Each of the 15 crystals of space group R3m in the table was calculated with PBEsol in VASP, and the columns give the effective electron mass, minimum direct gap and formation energy that came out.

| crystal | electron mass (mₑ) | minimum direct gap (eV) | formation energy (eV/atom) |
|---|---|---|---|
| MgAl3GaCdO8 | 0.31 | 3.12 | −2.59 |
| AlGa2BN4 | 0.41 | 2.87 | −0.77 |
| Si8GeSnC10 | 0.44 | 2.41 | −0.03 |
| Al6GaP7 | 0.33 | 2.12 | −0.55 |
| Ge2SiN4 | 0.37 | 1.90 | −0.45 |
| Mg4Zn4Se3S5 | 0.19 | 1.75 | −1.02 |
| MgPbS2 | 0.53 | 1.67 | −0.81 |
| Ga3InP4 | 0.12 | 1.01 | −0.33 |
| AlB4As4N | 0.41 | 0.94 | −0.25 |
| Pt4TeS7 | 0.35 | 0.84 | −0.40 |
| Cs2SnI3Cl3 | 0.28 | 0.78 | −1.34 |
| Hf2GeN4 | 0.17 | 0.69 | −1.14 |
| Zn2Cd3Te5 | 0.06 | 0.68 | −0.37 |
| Al3In4As4P3 | 0.06 | 0.44 | −0.30 |
| Al4InSb2As3 | 0.08 | 0.39 | −0.23 |

Most crystals with a larger effective electron mass also show a larger minimum direct gap, but this holds as a tendency rather than a rule. An example that breaks the trend is MgPbS2, which has a larger effective electron mass than MgAl3GaCdO8 (0.53 mₑ and 0.31 mₑ) but a minimum direct gap that is smaller (1.67 eV and 3.12 eV). Sorted from the largest minimum direct gap to the smallest minimum direct gap, the list starts with MgAl3GaCdO8 at 3.12 eV and ends with Al4InSb2As3 at 0.39 eV.